### Computed values of minimum optical phonon frequency, elastic constant C44 and Poisson's ratio for crystals of space group P3m1

For 10 crystals of space group P3m1, the minimum optical phonon frequency, elastic constant C44 and Poisson's ratio were calculated with MACE-MPA-0+D3(BJ), using MACE, and the results are collected in the following table.

| crystal | min. optical phonon at Γ (cm⁻¹) | C44 (GPa) | Poisson's ratio |
|---|---|---|---|
| In4I3Cl | 16.7 | 6.8 | 0.1762 |
| Hf2Se3S | 23.3 | 10.7 | 0.2063 |
| TiSnSeS3 | 29.1 | 9.1 | 0.2389 |
| In2TeSe | 15.1 | 7.3 | 0.2858 |
| Al5InP6 | 46.5 | 32.4 | 0.3109 |
| BiSbTe2 | 21.4 | 26.4 | 0.3113 |
| Li4I3Cl | 22.0 | 5.4 | 0.3266 |
| Mg3Cd3Se5S | 22.0 | 11.9 | 0.3686 |
| Zn2PI | 29.2 | 2.1 | 0.3879 |
| AlIn3Bi4 | 17.4 | 8.7 | 0.3888 |

No clear relation between the elastic constant C44 and the minimum optical phonon frequency can be seen in this table. At one end of the range lies Al5InP6, whose minimum optical phonon frequency of 46.5 cm⁻¹ is the highest in the table. At the other end lies In2TeSe, with 15.1 cm⁻¹.